## Crystals of space group Imma: calculated band gap on the k-point mesh and net spin moment per atom

For 7 crystals of space group Imma, the band gap on the k-point mesh and net spin moment per atom given below were computed with VASP at the PBE+U level. Gaps under 0.1 eV are given as zero.

```
crystal	gap on the k-point mesh (eV)	net moment per atom (μB)
Na2MnNiF7	1.5	0.182
CrCoRuO4	0.0	0.057
RbGaFeF6	2.8	0.000
MnAlTl2F7	3.2	0.000
CsMnAgF6	0.0	0.417
Na2ZnCrF7	3.9	0.273
In2FeO4	0.0	0.000
```

A comparison of the band gap on the k-point mesh with the net spin moment per atom yields no discernible pattern across this set.